## Computed maximum zone-centre phonon frequency without LO shift, density and volume per atom, crystals of space group P2/m that contain silver

For 12 crystals of space group P2/m that contain silver, maximum zone-centre phonon frequency without LO shift, density and volume per atom were calculated with EAM, using LAMMPS. The results are collected below.

\begin{tabular}{lrrr}
\hline
crystal & max. phonon at Γ, no LO shift (cm⁻¹) & density (g/cm³) & volume per atom (Å³) \\
\hline
AlCu2Ag & 300.28 & 7.4 & 14.68 \\
Cu2AgPt & 249.17 & 13.1 & 13.65 \\
CoCu2Ag & 254.72 & 9.2 & 13.31 \\
AgAu2Pt & 172.42 & 17.8 & 16.25 \\
TiTaAg2 & 223.74 & 10.4 & 17.68 \\
AgMo3 & 256.31 & 10.0 & 16.40 \\
AgW3 & 222.92 & 16.5 & 16.63 \\
AlAgPt2W12 & 288.05 & 16.9 & 16.73 \\
Fe3Ag4Pd3Pt2 & 223.70 & 12.4 & 14.56 \\
Al5Ag & 283.51 & 4.0 & 16.65 \\
CoAg & 245.97 & 9.7 & 14.29 \\
AgAuPt2 & 193.23 & 18.5 & 15.57 \\
\hline
\end{tabular}

Most crystals with a higher density have a lower maximum zone-centre phonon frequency without LO shift, with some exceptions. The trend does not always hold. AlAgPt2W12 has a higher density than CoAg (16.9 g/cm³ against 9.7 g/cm³), yet its maximum zone-centre phonon frequency without LO shift is higher: 288.05 cm⁻¹ compared with 245.97 cm⁻¹. The mean density is 15.7 g/cm³ among the 5 crystals that contain platinum and 9.6 g/cm³ among the others.